### Point defects in crystals that contain yttrium compared by change in volume per atom, substitution energy and distance to the site's neighbours

The table lists the change in volume per atom, substitution energy and distance to the site's neighbours of 7 point defects in crystals that contain yttrium. All values were calculated with PBEsol in VASP 6.6.1.

```
crystal	crystal structure	defect	change in volume (%)	substitution energy (eV)	mean distance to neighbours (Å)
YAl2Ru3	P6/mmm	Sb-doped, cell of 36 atoms	1.3	0.45	2.57
YNiBi	half-Heusler	Pb-doped, cell of 24 atoms	0.3	0.73	2.78
Y2CoAgBi2	R3m	Hf-doped, cell of 24 atoms	-0.8	1.62	2.35
YSc2InN4	I-4m2	Ca-doped, cell of 32 atoms	-0.2	2.57	2.37
Y2Sc3GaN6	P3m1	Sr-doped, cell of 48 atoms	0.9	3.95	2.47
YSc7N8	P2/m	C-doped, cell of 32 atoms	0.8	4.12	2.27
YSc5N6	P2/m	In-doped, cell of 24 atoms	1.1	4.76	2.31
```

For substitution energy, In-doped YSc5N6 stands at the top with 4.76 eV. Sb-doped YAl2Ru3 stands at the bottom with 0.45 eV. The distance to the site's neighbours largely runs against the substitution energy. Crystals with a higher substitution energy mostly show a smaller distance to the site's neighbours. Compare Sr-doped Y2Sc3GaN6 with Hf-doped Y2CoAgBi2. The substitution energy of Sr-doped Y2Sc3GaN6 is higher, at 3.95 eV against 1.62 eV. But its distance to the site's neighbours is larger, at 2.47 Å against 2.35 Å. The mean substitution energy is 3.85 eV among the 4 crystals that contain scandium and 0.93 eV among the remaining ones. Neutral defects are assumed throughout. Energies refer to the pure elements as the source and sink of atoms.